Quantum ESPRESSO calculations at the PBEsol level were carried out for 12 films with (0001) faces, and the resulting ionisation energy, electron affinity and band gap are tabulated below. All crystal structures had first been relaxed with PBE before the values were calculated.

| crystal | crystal structure | film | ionisation energy (eV) | electron affinity (eV) | band gap (eV) |
|---|---|---|---|---|---|
| K3P(0001) | P6_3/mmc | 15.2 Å | 2.11 | 1.9 | 0.2 |
| Si(0001) | P6_3/mmc | 19.1 Å, H-capped | 4.46 | 3.9 | 0.5 |
| Ge3N4(0001) | – | 8 Å, N at the surface | 5.97 | 5.3 | 0.7 |
| Ge15Sb2N18(0001) | – | 8 Å, Sb at the surface | 5.17 | 4.5 | 0.7 |
| Ge15As2N18(0001) | – | 8 Å, As at the surface | 5.55 | 4.7 | 0.9 |
| Ge15P2N18(0001) | – | 8 Å, P at the surface | 5.77 | 4.8 | 0.9 |
| Si3N4(0001) | P6_3/m | 4.4 Å | 5.89 | 4.7 | 1.2 |
| SnO2(0001) | P3_121 | 12.8 Å | 7.41 | 6.0 | 1.4 |
| In2O3(0001) | R-3c | 7.4 Å | 6.65 | 5.2 | 1.5 |
| MgO(0001) | P6_3/mmc | 10.6 Å | 5.59 | 2.3 | 3.3 |
| Al2O3(0001) | R-3c | 4.4 Å | 5.62 | 2.3 | 3.4 |
| MgSiO3(0001) | R-3 | 9.1 Å | 5.20 | 1.1 | 4.1 |

Among the crystals listed, SnO2(0001) has the largest electron affinity, at 6.0 eV, and MgSiO3(0001) the smallest, at 1.1 eV. Where the ionisation energy is higher, the electron affinity is, as a rule, larger too. This tendency is not followed by MgO(0001) and Ge15Sb2N18(0001). Although MgO(0001) has the higher ionisation energy (5.59 eV against 5.17 eV), its electron affinity is smaller (2.3 eV against 4.5 eV). A further exception is given by Al2O3(0001) and Ge15As2N18(0001). The ionisation energy of Al2O3(0001) (5.62 eV) is higher than that of Ge15As2N18(0001) (5.55 eV), yet the electron affinity of Al2O3(0001) (2.3 eV) is smaller than that of Ge15As2N18(0001) (4.7 eV). A close match in the ionisation energy is found between Ge15Sb2N18(0001) and MgSiO3(0001) (5.17 eV and 5.20 eV). Their electron affinities, 4.5 eV and 1.1 eV, are clearly apart.